**Computed density and effective electron mass in crystals of three elements**

The values in this table were calculated, not taken from elsewhere: density and effective electron mass for 8 crystals of three elements, from optB88-vdW runs in VASP.

```
crystal	density (g/cm³)	electron mass (mₑ)
MgP2O6 (C2/m)	3.00	0.5
AlB2N3 (Cmc2_1)	3.43	0.9
YAlO3 (cubic perovskite)	5.38	0.5
KAuBr2 (P-3m1)	5.61	0.3
InBN2 (R3m)	5.94	0.2
Ga2CdO4 (spinel)	6.35	0.2
WSeS (P6_3mc)	8.29	0.5
HfPtSi (half-Heusler)	11.74	1.1
```

Of all the crystals in the table, HfPtSi came out with the highest density, 11.74 g/cm³, while MgP2O6 came out with the lowest density, 3.00 g/cm³. In this table the effective electron mass and the density showed no clear relation.